Mean nearest-neighbour distance and density across a set of crystals that contain niobium

In VASP, with PBEsol, the mean nearest-neighbour distance and density were calculated for 11 crystals that contain niobium, and the table reports the results. From the formula alone follows the mean atomic mass, which is therefore not a calculated quantity.

| crystal | structure | mean nearest-neighbour distance (Å) | density (g/cm³) | mean atomic mass (u) |
|---|---|---|---|---|
| NbZn2AsO7 | C2/m | 1.817 | 4.9 | 37 |
| NbWO5 | Amm2 | 1.915 | 6.3 | 51 |
| LiNb2AgN3F3 | C2 | 1.939 | 5.2 | 40 |
| Hf2NbFeO8 | Cmm2 | 1.996 | 7.5 | 53 |
| HfNbCrN3 | P3m1 | 2.137 | 10.0 | 61 |
| BaSr2Nb3O9 | P4/mmm | 2.178 | 6.2 | 49 |
| NbWAsC | Pmma | 2.248 | 10.8 | 91 |
| HfNb2C | P6_3/mmc | 2.409 | 9.9 | 94 |
| ZrTa2NbSi4 | Pmmm | 2.602 | 8.6 | 82 |
| Nb4Zn3Al6Si3 | Pmm2 | 2.622 | 5.6 | 51 |
| Ta5Nb | P2/m | 2.828 | 15.6 | 166 |

In general, a larger mean nearest-neighbour distance goes with a higher mean atomic mass in this table. With a mean nearest-neighbour distance of 2.622 Å, Nb4Zn3Al6Si3 exceeds NbWAsC (2.248 Å) in this respect, yet the mean atomic mass of Nb4Zn3Al6Si3, 51 u, is lower than that of NbWAsC, 91 u.